## Films with (11-20) faces and their calculated surface energy and mean nearest-neighbour distance

This table covers 16 films with (11-20) faces. For each crystal it gives the surface energy and mean nearest-neighbour distance. The values come from calculations with PET-MAD-S 1.6+D3(BJ), run in UPET 0.3.1.

| crystal | crystal structure | film | surface energy (J/m²) | mean nearest-neighbour distance (Å) |
|---|---|---|---|---|
| TiSiC2(11-20) | R3m | 7.9 Å | 2.37 | 1.881 |
| YAlN2(11-20) | P3m1 | 3.4 Å | 1.12 | 1.914 |
| GaInN2(11-20) | P3m1 | 6.7 Å | 1.61 | 1.938 |
| CsRbSnF6(11-20) | P3m1 | 9.3 Å | 0.45 | 2.172 |
| AlBSbAs(11-20) | R3m | 5.8 Å | 1.07 | 2.180 |
| GaAlP2(11-20) | P3m1 | 3.8 Å | 0.87 | 2.286 |
| Ga3SbAsP(11-20) | P3m1 | 4.1 Å | 0.63 | 2.396 |
| AlGaIn2P4(11-20) | P3m1 | 6.1 Å | 0.89 | 2.397 |
| GaInAsP(11-20) | P3m1 | 8.1 Å | 0.63 | 2.420 |
| Zn5Te3Se2(11-20) | R3m | 6.3 Å | 0.51 | 2.494 |
| Zn2Cd3Te3S2(11-20) | R3m | 8.5 Å | 0.32 | 2.524 |
| GaInSbAs(11-20) | R3m | 8.8 Å | 0.68 | 2.529 |
| AlGa2InSb4(11-20) | P3m1 | 11.0 Å | 0.61 | 2.658 |
| Hg2TeSe(11-20) | R3m | 6.9 Å | 0.32 | 2.676 |
| CdHg4Te5(11-20) | R3m | 6.9 Å | 0.34 | 2.786 |
| K5Br2Cl3(11-20) | R-3m | 9.0 Å | 0.36 | 3.079 |

Where the mean nearest-neighbour distance is larger, the surface energy is usually lower. Compare GaInSbAs(11-20) with CsRbSnF6(11-20). The mean nearest-neighbour distance is larger for GaInSbAs(11-20) (2.529 Å against 2.172 Å). The surface energy is higher for GaInSbAs(11-20) (0.68 J/m² against 0.45 J/m²). This runs against the tendency. TiSiC2(11-20) and YAlN2(11-20) have nearly the same mean nearest-neighbour distance, 1.881 Å and 1.914 Å. Their surface energy differs clearly, with 2.37 J/m² against 1.12 J/m².